LDA calculations in CP2K give the band gap and formation energy shown below for 11 crystals of space group C2.

| crystal | band gap (eV) | formation energy (eV/atom) |
|---|---|---|
| AlGa2As2P | 1.25 | -0.42 |
| Mg2Ge2As3P | 1.03 | -0.25 |
| Sn4Pb6Te6Se3S | 0.00 | -0.37 |
| Si3Ge2SnN8 | 2.81 | -0.80 |
| BPS2O2 | 2.34 | -1.36 |
| Al3Hg5 | 0.00 | 0.07 |
| In3As2P | 0.00 | -0.21 |
| AlGa2In3Sb4P2 | 0.00 | -0.16 |
| Sc3Ga2InN6 | 1.56 | -1.26 |
| Y2ScCu2AgO6 | 2.51 | -2.56 |
| Sn2CO6 | 1.86 | -1.43 |

Crystals that contain oxygen (3 in all) average 2.24 eV in band gap, against 0.83 eV for the remaining ones. Where the band gap is larger, the formation energy is usually lower. An exception: Si3Ge2SnN8 has the larger band gap (2.81 eV against 1.86 eV for Sn2CO6) but a higher formation energy (-0.80 eV/atom against -1.43 eV/atom).